# Films that contain phosphorus: work function and mean nearest-neighbour distance

This table records the work function and mean nearest-neighbour distance calculated for 10 films that contain phosphorus. VASP 6.6.1 was used with r2SCAN throughout.

```json
[
  {"crystal": "NiP2(001)", "crystal structure": "C2/c", "film": "9.7 Å", "work function (eV)": 5.1, "mean nearest-neighbour distance (Å)": 2.18},
  {"crystal": "MoP2(010)", "crystal structure": "Cmc2_1", "film": "5.6 Å", "work function (eV)": 4.9, "mean nearest-neighbour distance (Å)": 2.28},
  {"crystal": "ZrNiP2(100)", "crystal structure": "P4/nmm", "film": "7.2 Å", "work function (eV)": 4.6, "mean nearest-neighbour distance (Å)": 2.38},
  {"crystal": "ZrCuSiP(100)", "crystal structure": "P4/nmm", "film": "5.3 Å", "work function (eV)": 4.7, "mean nearest-neighbour distance (Å)": 2.43},
  {"crystal": "SrPd2P2(100)", "crystal structure": "I4/mmm", "film": "4.2 Å", "work function (eV)": 3.5, "mean nearest-neighbour distance (Å)": 2.43},
  {"crystal": "TiMoP2(010)", "crystal structure": "Imm2", "film": "6.6 Å", "work function (eV)": 4.4, "mean nearest-neighbour distance (Å)": 2.44},
  {"crystal": "WP(001)", "crystal structure": "Pnma", "film": "6.2 Å", "work function (eV)": 4.9, "mean nearest-neighbour distance (Å)": 2.45},
  {"crystal": "Ta2NbP3(10-10)", "crystal structure": "P-62m", "film": "14.8 Å", "work function (eV)": 4.3, "mean nearest-neighbour distance (Å)": 2.50},
  {"crystal": "SrSnP(110)", "crystal structure": "P4/nmm", "film": "9.2 Å", "work function (eV)": 3.5, "mean nearest-neighbour distance (Å)": 2.65},
  {"crystal": "SrZrPI(11-20)", "crystal structure": "R3m", "film": "6.1 Å", "work function (eV)": 2.4, "mean nearest-neighbour distance (Å)": 2.78}
]
```

In most cases, a larger work function went with a smaller mean nearest-neighbour distance. One counterexample was WP(001), whose work function of 4.9 eV was larger than that of ZrNiP2(100), at 4.6 eV. Its mean nearest-neighbour distance, 2.45 Å, was nevertheless larger than the 2.38 Å found for ZrNiP2(100). Of the crystals in the table, NiP2(001) had the largest work function, at 5.1 eV, and SrZrPI(11-20) the smallest, at 2.4 eV. A mean work function of 3.1 eV was found for the 3 crystals that contain strontium, compared with 4.7 eV for the remaining ones.